For 10 crystals of space group P-6m2, the density of states near the Fermi level and formation energy given below were obtained from WC calculations performed with Quantum ESPRESSO.

```
crystal  DOS within 0.2 eV of the Fermi level (states/eV per atom)  formation energy (eV/atom)
TaVCN                                                          0.5                     -0.7528
ZrNbN2                                                         0.4                     -1.5935
PtRu7                                                          0.9                      0.0043
TaWCN                                                          0.2                     -0.6378
AlCo2Ag                                                        1.2                      0.1277
ZrHfN2                                                         0.3                     -1.9038
AlCo2Cu                                                        1.2                      0.0243
RhRu7                                                          0.8                     -0.0049
ZrTiN2                                                         0.3                     -1.8130
TaNbCN                                                         0.5                     -0.8140
```

The formation energy tends to be higher where the density of states near the Fermi level is higher, although the trend is not strict. An exception is ZrNbN2: its density of states near the Fermi level (0.4 states/eV per atom) is higher than that of TaWCN (0.2 states/eV per atom), yet its formation energy (-1.5935 eV/atom) is lower than that of TaWCN (-0.6378 eV/atom). The mean formation energy is -1.7701 eV/atom for the 3 crystals that contain zirconium and -0.2933 eV/atom for the rest of the set.